### Crystals of two elements: volume per atom, net spin moment per atom and density

In this exercise we work with 12 crystals of two elements, whose volume per atom, net spin moment per atom and density were computed at the PBEsol level in VASP.

```
crystal	structure	volume per atom (Å³)	net moment per atom (μB)	density (g/cm³)
Ce3In	Cu3Au type	25.876	0.514	8.59
ErZn	CsCl type	21.553	1.192	8.96
NiAg9	P-6m2	16.070	0.021	10.64
Ta7Fe6	R-3m	14.136	0.506	14.47
CoAu	P4/mmm	13.823	0.855	15.37
Fe2Pd	P6_3/mmc	12.921	1.963	9.34
NiPd	Fd-3m	12.717	0.532	10.78
MoO2	I4_1/amd	12.717	0.597	5.57
NiPd	C2/m	12.600	0.517	10.88
NiCu9	P-6m2	11.238	0.009	9.32
Fe3Ni2	Fmmm	10.823	1.661	8.74
FeCo3	R-3m	10.561	1.785	9.14
```

Within this table, net spin moment per atom and density show no clear relation. Similar net spin moment per atom does not guarantee similar density, as Ce3In (0.514 μB, 8.59 g/cm³) and Ta7Fe6 (0.506 μB, 14.47 g/cm³) show.